Crystals that contain oxygen: minimum optical phonon frequency and volume per atom

This brief covers 9 crystals that contain oxygen. For each, it gives minimum optical phonon frequency and volume per atom. The values come from PBE calculations run in VASP.

```
crystal            min. optical phonon at Γ (cm⁻¹)  volume per atom (Å³)
Ti2GaCuO6 (R3)                                61.6                 10.48
ZrSiO4 (I4_1/amd)                            137.4                 11.20
AlInO3 (Cm)                                   40.4                 11.76
La2MgTiO6 (R-3)                              −39.9                 12.40
K2NbSbO6 (Fm-3m)                             146.2                 12.99
Zr8O13 (R-3)                                 −77.7                 14.67
BaSnP2O8 (C2/m)                               37.5                 14.75
TiSiO4 (P2)                                   29.7                 16.66
SnSiO4 (I-4)                                 116.5                 18.52
```

The largest volume per atom belongs to SnSiO4, at 18.52 Å³. The smallest belongs to Ti2GaCuO6, at 10.48 Å³. The minimum optical phonon frequency and the volume per atom show no clear relation in this table. Split the table by whether the crystals contain silicon. The 3 that do average 15.46 Å³ in volume per atom. The rest average 12.84 Å³. PBE typically overestimates volumes a little. This makes densities slightly low. Some phonon frequencies in the table are negative. These are imaginary frequencies. They mean the structure is not stable in this form.